Sheets that contain tellurium, calculated band gap, ionisation energy and electron affinity

Calculated band gap, ionisation energy and electron affinity for 14 sheets that contain tellurium. Method HSE06@PBE, program GPAW. Geometry from a prior relaxation with r2SCAN.

\begin{tabular}{lrrr}
\hline
crystal & band gap (eV) & ionisation energy (eV) & electron affinity (eV) \\
\hline
InTe & 2.1 & 5.8 & 3.69 \\
In2Sb4Te3Se6 & 0.6 & 5.6 & 5.02 \\
WTe2 & 1.4 & 4.8 & 3.40 \\
Al6TeSe5 & 2.7 & 5.6 & 2.96 \\
In3TeSeS & 2.2 & 6.2 & 4.07 \\
Zr3TeSeS4 & 1.6 & 6.3 & 4.66 \\
Sb2Te3 & 1.1 & 5.1 & 3.97 \\
Ga3TeSeS & 2.5 & 6.1 & 3.55 \\
Ga3TeSe2 & 2.3 & 5.8 & 3.50 \\
Bi2Sb2Te3Se3 & 0.8 & 5.5 & 4.70 \\
Bi2Sb2TeSe5 & 1.1 & 5.9 & 4.78 \\
BiSbTe2S & 1.3 & 5.5 & 4.22 \\
Al3TeSeS & 2.5 & 6.1 & 3.57 \\
GeBiSbTe4 & 1.2 & 5.2 & 4.01 \\
\hline
\end{tabular}

Of all entries, In2Sb4Te3Se6 has the largest electron affinity and Al6TeSe5 the smallest (5.02 eV and 2.96 eV). Crystals with a larger electron affinity mostly have a smaller band gap. Zr3TeSeS4 and Sb2Te3 go against the trend. Electron affinity: 4.66 eV and 3.97 eV. Band gap: 1.6 eV and 1.1 eV, so the band gap of Zr3TeSeS4 is larger. Crystals that contain antimony: 6, mean electron affinity 4.45 eV. All others: mean 3.67 eV. Similar electron affinity, different band gap: In3TeSeS (4.07 eV, 2.2 eV) and GeBiSbTe4 (4.01 eV, 1.2 eV).